Table of band gap and mean nearest-neighbour distance for crystals of space group Pmn2_1

Listed below are the calculated band gap and mean nearest-neighbour distance of 6 crystals of space group Pmn2_1. The calculations were done with optB88-vdW in CP2K.

```
crystal  band gap (eV)  mean nearest-neighbour distance (Å)
TiPtSi2           0.00                                2.533
WSe2              0.00                                2.569
Sn2PF             0.71                                2.487
PbO               1.81                                2.275
SiCN2             1.84                                1.551
HfNF              2.80                                2.087
```

Looking down the table, one sees that the band gap mostly runs opposite to the mean nearest-neighbour distance: crystals with a larger mean nearest-neighbour distance usually have a smaller band gap. HfNF is an exception to this trend: its mean nearest-neighbour distance is larger than that of SiCN2 (2.087 Å against 1.551 Å), yet its band gap is larger (2.80 eV against 1.84 eV).